# Crystals of space group C2/m that contain oxygen: computed formation energy and effective electron mass

Here are the calculated formation energy and effective electron mass for 12 crystals of space group C2/m that contain oxygen, obtained with r2SCAN in VASP. The mean atomic mass is not an output of the calculations but is fixed by the formula.

```
crystal      formation energy (eV/atom)  electron mass (mₑ)  mean atomic mass (u)
TlCu7O4                           -0.52                0.23                    59
SiGePb2O8                         -1.53                0.16                    54
In4GeO8                           -1.74                0.23                    51
GaInO3                            -1.89                0.21                    47
Na2CO3                            -1.91                0.62                    18
NbNO                              -1.99                1.08                    41
Li2GaInO4                         -2.07                0.38                    33
Mg2SiGeO6                         -2.56                0.38                    25
Ca2TaBiO6                         -2.77                0.50                    57
Ca10ZnCdO12                       -2.92                0.45                    32
LuScSi2O7                         -3.50                2.29                    35
ZrHfO4                            -3.78                2.73                    56
```

On the whole, the formation energy is lower where the effective electron mass is larger. Compare Na2CO3 with Mg2SiGeO6: effective electron mass 0.62 mₑ against 0.38 mₑ, formation energy -1.91 eV/atom against -2.56 eV/atom. The effective electron mass of Na2CO3 is larger, and still its formation energy is higher.

Likewise, the effective electron mass of NbNO is larger than that of Ca10ZnCdO12 (1.08 mₑ and 0.45 mₑ), yet its formation energy is higher, with -1.99 eV/atom for NbNO and -2.92 eV/atom for Ca10ZnCdO12. The effective electron mass ranges from 0.16 mₑ for SiGePb2O8 to 2.73 mₑ for ZrHfO4.